# Crystals that contain bismuth: mean nearest-neighbour distance, formation energy and density

None of the numbers in this table were measured. They are the mean nearest-neighbour distance, formation energy and density of 11 crystals that contain bismuth, computed with PBE in the unnamed code.

```
crystal               mean nearest-neighbour distance (Å)  formation energy (eV/atom)  density (g/cm³)
Pt2SnBi (P-6m2)                                     2.782                       -0.39           13.377
PdPtSnBi (P3m1)                                     2.788                       -0.40           11.801
Zr3Mo3Bi2 (R32)                                     2.785                        0.06           10.214
Pd2SnBi (P-6m2)                                     2.807                       -0.38           10.208
TaBi2PO8 (Cm)                                       1.885                       -1.82            8.323
ScBiO3 (R3c)                                        2.113                       -2.34            7.111
GeBi2Te2S2 (I-4m2)                                  2.862                       -0.08            6.687
Ca2TaBiO6 (P4/mmm)                                  2.229                       -2.13            6.175
Mg3Bi2 (P-3m1)                                      2.993                       -0.22            5.694
BiSb2I2Br (P2_1)                                    3.021                       -0.23            5.685
Ba3Ca3InBiO2 (P-4m2)                                2.759                       -1.39            5.160
```

Crystals with a larger mean nearest-neighbour distance tend to have a higher formation energy as well. Compare BiSb2I2Br and Zr3Mo3Bi2: the mean nearest-neighbour distance is larger for BiSb2I2Br (3.021 Å, against 2.785 Å), while the formation energy is lower (-0.23 eV/atom, against 0.06 eV/atom). The formation energy ranges from -2.34 eV/atom for ScBiO3 up to 0.06 eV/atom for Zr3Mo3Bi2.